Here we turn to 10 crystals of three elements. Their c-axis lattice thermal conductivity at 300 K, minimum optical phonon frequency and maximum zone-centre phonon frequency without LO shift, as listed in the table, come from calculations with PET-OMAD-S performed in UPET.

| crystal | c-axis lattice thermal conductivity at 300 K (W/(m K)) | min. optical phonon at Γ (cm⁻¹) | max. phonon at Γ, no LO shift (cm⁻¹) |
|---|---|---|---|
| MgHg2S3 (I-4m2) | 0.74 | 24.88 | 344 |
| RbBiS2 (R-3m) | 1.39 | 54.77 | 247 |
| Ga3AsP2 (P3m1) | 28.94 | 59.22 | 358 |
| Zn2CdS3 (I-4m2) | 11.36 | 61.41 | 314 |
| KBiS2 (R-3m) | 1.31 | 73.47 | 246 |
| SrMg2As2 (P-3m1) | 6.35 | 108.32 | 263 |
| YPO4 (I4_1/amd) | 21.43 | 109.94 | 1027 |
| SrZn2N2 (P-3m1) | 8.96 | 130.94 | 463 |
| BNO4 (I-4) | 75.37 | 294.16 | 973 |
| B3PN2 (I-4m2) | 140.79 | 358.13 | 1013 |

Where the maximum zone-centre phonon frequency without LO shift is higher, the c-axis lattice thermal conductivity at 300 K is usually higher too. A comparison of MgHg2S3 with RbBiS2 runs the other way. With 344 cm⁻¹ against 247 cm⁻¹, the maximum zone-centre phonon frequency without LO shift of MgHg2S3 is higher, while its c-axis lattice thermal conductivity at 300 K, 0.74 W/(m K) against 1.39 W/(m K), is lower.